Results for crystals of space group I4/mmm that contain indium: volume per atom, minimum optical phonon frequency and elastic constant C44

We calculated the volume per atom, minimum optical phonon frequency and elastic constant C44 of 17 crystals of space group I4/mmm that contain indium with PET-OMat-S, using UPET 0.3.1. The values are collected below.

| crystal | volume per atom (Å³) | min. optical phonon at Γ (cm⁻¹) | C44 (GPa) |
|---|---|---|---|
| InNi2Cu | 13.29 | 144.0 | 80 |
| InNi3 | 12.98 | 145.4 | 80 |
| Ga2In3 | 24.46 | 33.3 | 9 |
| Al4In | 18.74 | 32.5 | 12 |
| Sc3In2N5 | 12.15 | 102.8 | 128 |
| InCuAg2 | 17.43 | 67.4 | 30 |
| Sc5In2N7 | 11.99 | 84.4 | 131 |
| SrIn2Si2 | 25.09 | 64.0 | 2 |
| InCuAu2 | 17.41 | 55.8 | 22 |
| InCuPd2 | 15.68 | 112.7 | 65 |
| Y2InN3 | 14.27 | 104.6 | 102 |
| Y2In3N5 | 13.79 | 83.6 | 110 |
| LaMn4In8 | 19.31 | 68.5 | 47 |
| Sc2InN3 | 12.06 | 130.8 | 125 |
| YIn4N5 | 13.46 | 81.0 | 114 |
| InCo2Ni | 13.12 | 130.7 | 66 |
| Sc4InN5 | 11.85 | 108.3 | 136 |

The elastic constant C44 mostly runs against the volume per atom. A crystal whose volume per atom is larger usually has a lower elastic constant C44. Compare Y2InN3 and InCo2Ni: the volume per atom of Y2InN3 is larger (14.27 Å³ against 13.12 Å³), while its elastic constant C44 of 102 GPa is higher than the 66 GPa of InCo2Ni.